Computed elastic constant C11 and Poisson's ratio of selected crystals of space group P-3m1

This table holds calculated elastic constant C11 and Poisson's ratio for 10 crystals of space group P-3m1. The calculations used PET-OMat-S as implemented in UPET.

| crystal | C11 (GPa) | Poisson's ratio |
|---|---|---|
| ZrTa5C6 | 527 | 0.2406 |
| HfTa5C6 | 533 | 0.2442 |
| NbMoN2 | 492 | 0.2493 |
| TiTa5C6 | 537 | 0.2526 |
| Ta2NbC3 | 524 | 0.2599 |
| Mg3P2 | 116 | 0.3125 |
| Al6Cu2Pt | 155 | 0.3270 |
| Zr2WN3 | 383 | 0.3400 |
| AlCu2Ag | 151 | 0.3597 |
| Al6Co3AgPt2 | 246 | 0.3732 |

Where the elastic constant C11 is higher, the Poisson's ratio is usually lower. Al6Co3AgPt2 has a higher elastic constant C11 than Mg3P2 (246 GPa against 116 GPa). Its Poisson's ratio is nevertheless higher: 0.3732 against 0.3125. Down the group, in the series TiTa5C6 0.2526, ZrTa5C6 0.2406, HfTa5C6 0.2442, the Poisson's ratio follows no single direction. The highest Poisson's ratio belongs to Al6Co3AgPt2, at 0.3732. The lowest Poisson's ratio belongs to ZrTa5C6, at 0.2406. The mean Poisson's ratio is 0.3533 among the 3 crystals that contain aluminium and 0.2713 among the others.